Calculated Young's modulus, band gap and Debye temperature for crystals of three elements

Calculated values of Young's modulus, band gap and Debye temperature follow for 8 crystals of three elements. Method: r2SCAN+rVV10. Program: VASP.

```
crystal          structure  Young's modulus (GPa)  band gap (eV)  elastic Debye temperature (K)
Sc3PbB               Pm-3m                  170.3           0.00                          427.1
LaRh3B               Pm-3m                  184.6           0.00                          355.2
KTaS3     cubic perovskite                  125.8           0.00                          382.1
Al3P2N                P3m1                  141.8           0.56                          598.8
Ge3Te2Se              P3m1                   65.5           0.57                          237.7
GaTlSe2             I4/mcm                   41.9           0.75                          171.6
NbFeSb        half-Heusler                  233.1           0.75                          415.0
Zr3SnO8                R-3                  271.5           3.84                          599.6
```

No clear link between the band gap and the Young's modulus appears in these results.